**Longitudinal speed of sound, transverse speed of sound and volume per atom for a set of crystals that contain lithium**

For each of 9 crystals that contain lithium, longitudinal speed of sound, transverse speed of sound and volume per atom are given. These were obtained with PET-OMAD-S, run in UPET.

| crystal | structure | longitudinal speed of sound (km/s) | transverse speed of sound (km/s) | volume per atom (Å³) |
|---|---|---|---|---|
| NaLi5Sb2 | P3m1 | 4.2 | 2.554 | 20.83 |
| Li6CrSiO8 | Pm | 6.6 | 3.811 | 10.22 |
| NaLi3S2 | Pn-3m | 5.8 | 2.998 | 17.52 |
| LiSbS3 | R3c | 4.7 | 2.585 | 19.88 |
| LiAg | CsCl type | 3.3 | 1.510 | 15.00 |
| Li2YSbTe4 | P2/m | 3.4 | 2.056 | 27.45 |
| LiNbO3 | P4/mbm | 7.9 | 4.640 | 11.24 |
| LiAg2 | CdI2 type | 3.8 | 1.970 | 16.01 |
| Li2O | antifluorite | 9.1 | 5.794 | 8.00 |

Of all entries, Li2O has the highest transverse speed of sound (5.794 km/s) and LiAg the lowest (1.510 km/s). Where the transverse speed of sound is higher, the longitudinal speed of sound is usually higher as well. The trend is not followed by Li2YSbTe4 and LiAg2. The transverse speed of sound of Li2YSbTe4 is higher (2.056 km/s, against 1.970 km/s for LiAg2), while the longitudinal speed of sound of Li2YSbTe4, at 3.4 km/s, is lower than the 3.8 km/s of LiAg2. A mean transverse speed of sound of 4.748 km/s is found for the 3 crystals that contain oxygen, against 2.279 km/s for the rest.